### A comparison of crystals that contain oxygen by band gaps

My calculations with PBEsol in GPAW gave the band gaps of the 6 crystals that contain oxygen shown in the table. All structures were taken from an earlier relaxation with PBE. The mean atomic mass in the table is not a result of my calculations. It follows directly from the formula of each crystal.

| crystal | structure | mean atomic mass (u) | band gap (eV) |
|---|---|---|---|
| MgSiO3 | C2/c | 20.1 | 4.46 |
| Al4CdSnO8 | F-43m | 33.4 | 0.98 |
| ScGaBi2O6 | R3 | 62.9 | 2.91 |
| HfSiGeSnO8 | Cm | 43.8 | 2.05 |
| Li2VCo3O8 | R-3m | 26.4 | 0.17 |
| ZrHf2O6 | Immm | 60.5 | 3.41 |

I found the largest band gap for MgSiO3, at 4.46 eV, while the smallest belongs to Li2VCo3O8, at 0.17 eV. Comparing the mean atomic mass with the band gap, I did not see a consistent pattern in these crystals.